## Crystals of space group P3m1: calculated density and volume per atom

The table below lists the density and volume per atom of 9 crystals of space group P3m1. I calculated all values with PET-OMat-S in UPET 0.3.1.

| crystal | density (g/cm³) | volume per atom (Å³) |
|---|---|---|
| SrMgCdBiSb | 5.754 | 32.0 |
| Si2GeSn2Pb | 5.337 | 29.7 |
| Mg3TeSe2 | 3.382 | 29.3 |
| AlIn2As3 | 4.845 | 27.5 |
| In3SbN2 | 6.507 | 21.0 |
| Ru3SiGe4 | 7.124 | 18.1 |
| PtRh2Ru3 | 13.721 | 14.2 |
| TiW3CN3 | 13.156 | 10.3 |
| TiRu2MoN4 | 8.143 | 10.2 |

I find the highest density for PtRh2Ru3, 13.721 g/cm³, and the lowest for Mg3TeSe2, 3.382 g/cm³. Crystals with a larger volume per atom mostly have a lower density. Compare SrMgCdBiSb with Mg3TeSe2. Although SrMgCdBiSb has the larger volume per atom, 32.0 Å³ against 29.3 Å³, its density of 5.754 g/cm³ is higher than that of Mg3TeSe2, 3.382 g/cm³. SrMgCdBiSb is the denser of the two although it has the larger volume per atom. The reason is that its atoms are heavier on average, 111 u against 60 u for Mg3TeSe2. Another case I want to point out involves PtRh2Ru3 and TiRu2MoN4. I obtain a volume per atom of 14.2 Å³ for PtRh2Ru3 and 10.2 Å³ for TiRu2MoN4, so PtRh2Ru3 has the larger volume per atom. The density of PtRh2Ru3, however, is higher, with 13.721 g/cm³ for PtRh2Ru3 against 8.143 g/cm³ for TiRu2MoN4. Compared with TiRu2MoN4, PtRh2Ru3 has the larger volume per atom and still the higher density, because its mean atomic mass of 117 u exceeds the 50 u of TiRu2MoN4. In volume per atom, TiW3CN3 and TiRu2MoN4 are nearly twins (10.3 Å³ and 10.2 Å³). In density they are not, with 13.156 g/cm³ for TiW3CN3 and 8.143 g/cm³ for TiRu2MoN4.